We calculated the formation energies of 10 crystals that contain iron with PBE, using SIESTA 5.4.2, and list them in the following table. The listed mean atomic mass derives from composition alone, not from the calculations.

```
crystal      structure  formation energy (eV/atom)  mean atomic mass (u)
FeCoPd            P3m1                      0.0728                 73.73
FeCo2            P-6m2                      0.0684                 57.90
Ga2Fe3Mo3C2      P-4m2                      0.0400                 61.89
FeTe2             Pnnm                     -0.0088                103.68
FePd3             C2/m                     -0.0887                 93.78
MnFeNi3Pt3        P4mm                     -0.2084                109.01
FeCo3B2           Fmm2                     -0.2949                 42.38
CsFeNiAs2        I-4m2                     -0.3238                 79.46
FeCo3B4             Pm                     -0.3954                 34.49
Cs2MnFeS4         Imm2                     -1.0035                 63.11
```

The values of mean atomic mass scatter without a clear dependence on formation energy. Cs2MnFeS4 sits at the bottom of the formation energy range with -1.0035 eV/atom, and FeCoPd at the top with 0.0728 eV/atom.